## Data: volume per atom and band gap of crystals of space group Pna2_1

Below are volume per atom and band gap for 7 crystals of space group Pna2_1. The values were computed with r2SCAN, using the unnamed plane-wave code. Unlike the other values, the mean atomic mass is not computed. It is derived from the formula.

```
crystal  volume per atom (Å³)  mean atomic mass (u)  band gap (eV)
GaCuO2                   11.8                 41.32           0.30
CdSiN2                   11.9                 42.13           1.99
TiZnO3                   10.0                 32.25           3.19
CdHgS2                   25.7                 94.28           0.72
LiGaO2                   10.7                 27.17           3.98
Ga2O3                    10.2                 37.49           3.16
InAgS2                   24.7                 71.70           0.97
```

As a tendency, mean atomic mass is lower in crystals whose band gap is larger. Compare InAgS2 and GaCuO2: band gap 0.97 eV against 0.30 eV, mean atomic mass 71.70 u against 41.32 u. Here the larger band gap comes with a mean atomic mass that is higher. Crystals that contain oxygen (4 of them) average 2.66 eV in band gap. The remaining crystals average 1.23 eV.